Table of distance to the site's neighbours, change in volume per atom and density of states near the Fermi level for phosphorus-doped crystals

The table lists the distance to the site's neighbours, change in volume per atom and density of states near the Fermi level of 12 phosphorus-doped crystals, as calculated with PBE in the unnamed code.

```
crystal    crystal structure                                                               defect  mean distance to neighbours (Å)  change in volume (%)  DOS within 0.4 eV of the Fermi level (states/eV per atom)
Si2GeC                  P3m1                                            P-doped, cell of 48 atoms                             2.34                  2.86                                                       0.19
TaSiC2                  P3m1                                            P-doped, cell of 48 atoms                             2.20                  2.08                                                       0.17
ZrTi2C3                P-3m1                                            P-doped, cell of 24 atoms                             2.40                  3.82                                                       0.20
NbMo3C2N2               P3m1  P-doped, +1.2% biaxial strain in the (0001) plane, cell of 32 atoms                             2.36                  1.43                                                       0.30
ZnSiCS                   R3m                                            P-doped, cell of 28 atoms                             2.15                  3.68                                                       0.23
SiGe6C                  P3m1                                            P-doped, cell of 32 atoms                             2.40                 -0.55                                                       0.15
Hf5C2N3                 R-3m                                            P-doped, cell of 30 atoms                             2.48                  3.32                                                       0.25
ZrTa6C7                 R-3m                                            P-doped, cell of 42 atoms                             2.46                  2.09                                                       0.31
Cu3Se2S                 Cmcm                                            P-doped, cell of 36 atoms                             2.26                 -0.74                                                       0.38
HfTa2C3                 Immm                                            P-doped, cell of 30 atoms                             2.43                  2.99                                                       0.29
La2C3                  I-43d                                            P-doped, cell of 40 atoms                             1.79                  2.55                                                       0.55
HfTa3C4                Pm-3m                                            P-doped, cell of 32 atoms                             2.43                  2.86                                                       0.32
```

For these crystals, the change in volume per atom shows no clear dependence on the distance to the site's neighbours. P-doped ZrTi2C3 has the largest change in volume per atom of the table, 3.82 %, and P-doped Cu3Se2S the smallest, -0.74 %.